### Overview of elastic constant C12, lattice parameter a and electron mean free path at 300 K for crystals with the rock-salt structure

You'll find 10 crystals with the rock-salt structure listed below together with their elastic constant C12, lattice parameter a and electron mean free path at 300 K, each calculated with r2SCAN using the unnamed code.

| crystal | C12 (GPa) | a (Å) | electron mean free path at 300 K (nm) |
|---|---|---|---|
| LaTe | 14.7 | 6.49 | 4.9 |
| SnSb | 20.1 | 6.14 | 9.7 |
| LaSe | 20.3 | 6.11 | 5.5 |
| ScSb | 25.8 | 5.88 | 31.1 |
| LaS | 26.2 | 5.89 | 6.5 |
| LuS | 26.5 | 5.36 | 3.5 |
| SnAs | 32.9 | 5.75 | 10.4 |
| ScAs | 35.5 | 5.47 | 31.2 |
| SnP | 40.2 | 5.55 | 10.4 |
| ZrC | 109.3 | 4.71 | 21.1 |

On the whole, crystals with a higher elastic constant C12 have a smaller lattice parameter a, though not without exceptions. Take SnP and LuS, which do not fit: the elastic constant C12 of SnP is higher (40.2 GPa, against 26.5 GPa for LuS), whilst its lattice parameter a is larger (5.55 Å, against 5.36 Å). Of all the crystals here, ZrC has the highest elastic constant C12 (109.3 GPa) and LaTe the lowest (14.7 GPa).